The following table holds volume per atom, density and Fermi velocity of 6 crystals that contain lanthanum, as computed with RPBE in SIESTA 5.4.2.

```
crystal,volume per atom (Å³),density (g/cm³),mean Fermi velocity (×10⁵ m/s)
La2CdPb (Amm2),34.646,7.16,1.8
La2CdSn (Amm2),33.616,6.29,1.8
La2CdGe (Amm2),30.812,6.24,1.9
La2CdSi (Amm2),29.967,5.79,2.0
La2GaCd (Amm2),30.659,6.23,2.3
LaHg2 (P6/mmm),26.828,11.14,4.7
```

The volume per atom and the Fermi velocity tend to move in opposite directions: a larger volume per atom usually comes with a lower Fermi velocity. Compare La2GaCd with La2CdSi: the volume per atom of La2GaCd is larger (30.659 Å³ against 29.967 Å³), and still its Fermi velocity is higher, at 2.3 ×10⁵ m/s against 2.0 ×10⁵ m/s.